Here the calculated product of resistivity and mean free path and elastic constant C33 are shown for 11 crystals that contain ruthenium. The values come from r2SCAN calculations carried out in the unnamed plane-wave code.

\begin{tabular}{lrr}
\hline
crystal & resistivity × mean free path (×10⁻¹⁶ Ω m²) & C33 (GPa) \\
\hline
Ta3AlRu2 (P4/mmm) & 14.50 & 274.15 \\
LaGaRu (P4/nmm) & 38.68 & 73.70 \\
Ti2CuRu (P4/mmm) & 9.24 & 225.65 \\
Cu2RuMo (P4/mmm) & 7.52 & 268.74 \\
AgRh2Ru (P3m1) & 6.53 & 324.38 \\
Cu2AgRu (P3m1) & 7.36 & 261.81 \\
Ta3Ru2W (P4/mmm) & 14.03 & 433.52 \\
Nb2RuMo (P4/mmm) & 15.23 & 431.90 \\
Ti2TaRu3 (P4/mmm) & 15.78 & 422.37 \\
Ti2RuMo (P4/mmm) & 6.94 & 334.50 \\
ZrPtRuSi2 (I-4m2) & 13.40 & 367.89 \\
\hline
\end{tabular}

The highest elastic constant C33 in the table belongs to Ta3Ru2W (433.52 GPa), and the lowest to LaGaRu (73.70 GPa). In this table, the elastic constant C33 and the product of resistivity and mean free path show no clear relation to each other.